### Notes on density and Debye temperature of crystals of four elements

I ran PET-OMat-S+D3(BJ) calculations in UPET for 10 crystals of four elements and collected their density and Debye temperature in the table below.

```
crystal	structure	density (g/cm³)	elastic Debye temperature (K)
K2AlInTe4	I-42m	4.69	169.32
Cd8TeSe6S	F-43m	5.49	173.80
Lu3NiPt2Bi3	Imm2	12.91	232.83
GaBAsN	Amm2	4.26	330.79
Al2InAs2P	I-4m2	4.11	336.10
AlGa7As6P2	R3	5.24	356.45
ZrTiCo2P2	P-4m2	6.32	559.22
YSc2In3N6	Cm	6.71	566.90
Y2ScInN4	Cccm	6.18	590.08
Al3GaIn2N6	Cm	5.26	593.27
```

Of all entries, Lu3NiPt2Bi3 comes out with the highest density (12.91 g/cm³). The lowest density is that of Al2InAs2P, at 4.11 g/cm³. There is no clear tendency linking Debye temperature and density among these entries.